Screening of crystals of space group Imm2 that contain phosphorus by density, minimum optical phonon frequency and lattice parameter a

For this screening we calculated the density, minimum optical phonon frequency and lattice parameter a of 7 crystals of space group Imm2 that contain phosphorus using PBE as implemented in GPAW, and the results are collected in the table. The column with the mean atomic mass needs no calculation, since it follows from the chemical formula.

```json
[
  {"crystal": "Al3AsP2", "density (g/cm³)": 2.769, "min. optical phonon at Γ (cm⁻¹)": 110.9, "mean atomic mass (u)": 36.3, "a (Å)": 3.949},
  {"crystal": "Al3As2P", "density (g/cm³)": 3.198, "min. optical phonon at Γ (cm⁻¹)": 96.1, "mean atomic mass (u)": 43.6, "a (Å)": 4.002},
  {"crystal": "Al2GaAsP2", "density (g/cm³)": 3.294, "min. optical phonon at Γ (cm⁻¹)": 98.8, "mean atomic mass (u)": 43.4, "a (Å)": 3.956},
  {"crystal": "In3AsP2", "density (g/cm³)": 4.885, "min. optical phonon at Γ (cm⁻¹)": 57.1, "mean atomic mass (u)": 80.2, "a (Å)": 4.259},
  {"crystal": "TaVP2", "density (g/cm³)": 8.278, "min. optical phonon at Γ (cm⁻¹)": 174.0, "mean atomic mass (u)": 73.5, "a (Å)": 3.236},
  {"crystal": "TaNbP2", "density (g/cm³)": 8.739, "min. optical phonon at Γ (cm⁻¹)": 157.0, "mean atomic mass (u)": 84.0, "a (Å)": 3.334},
  {"crystal": "Ta2AsP", "density (g/cm³)": 11.577, "min. optical phonon at Γ (cm⁻¹)": 126.5, "mean atomic mass (u)": 116.9, "a (Å)": 3.382}
]
```

Sorted by lattice parameter a, the crystals stand in exactly the reverse order from when sorted by minimum optical phonon frequency, without a single exception. Splitting the table helps here: crystals that contain tantalum (3 of them) average 152.5 cm⁻¹ in minimum optical phonon frequency, the remaining ones 90.7 cm⁻¹. The minimum optical phonon frequency spans from 57.1 cm⁻¹ for In3AsP2 up to 174.0 cm⁻¹ for TaVP2.